Computed maximum zone-centre phonon frequency without LO shift and volume per atom in crystals that contain potassium

For 17 crystals that contain potassium, we collect here the maximum zone-centre phonon frequency without LO shift and volume per atom as obtained from MACE-MPA-0 calculations carried out in MACE.

| crystal | max. phonon at Γ, no LO shift (cm⁻¹) | volume per atom (Å³) |
|---|---|---|
| KYTaAlO6 (P4mm) | 779.0 | 12.05 |
| K2NbSbO6 (Fm-3m) | 799.7 | 13.11 |
| KHf2BiO6 (Pmm2) | 732.6 | 14.51 |
| KAgIBr (R3m) | 117.1 | 33.76 |
| KLaSn2O6 (Pmm2) | 704.5 | 13.82 |
| KLi4Ag3S4 (P-43m) | 315.4 | 19.94 |
| K3TaNb2O9 (P4mm) | 831.8 | 13.49 |
| KLaZnH6 (P3m1) | 1291.3 | 11.22 |
| KScZr2O6 (Amm2) | 771.8 | 14.76 |
| KTiCuN2 (P-4m2) | 478.8 | 16.20 |
| KLiTa2O6 (R32) | 906.5 | 12.40 |
| KLaWO4 (I4mm) | 581.5 | 14.92 |
| KHf2BiS6 (P4/mmm) | 415.0 | 24.60 |
| K2LaNdO4 (I-4m2) | 399.4 | 18.00 |
| KNbNCl (P-6m2) | 553.3 | 16.67 |
| KLaHf2O6 (Pmm2) | 761.0 | 14.12 |
| K4BiAsO5 (Amm2) | 751.1 | 22.52 |

In terms of volume per atom, the table spans from KLaZnH6, at 11.22 Å³, up to KAgIBr, at 33.76 Å³. In most cases, a crystal with a higher maximum zone-centre phonon frequency without LO shift than another has a smaller volume per atom. Among the departures from this tendency is K4BiAsO5. Its maximum zone-centre phonon frequency without LO shift of 751.1 cm⁻¹ exceeds the 478.8 cm⁻¹ of KTiCuN2, whereas its volume per atom (22.52 Å³) is larger than the 16.20 Å³ found for KTiCuN2.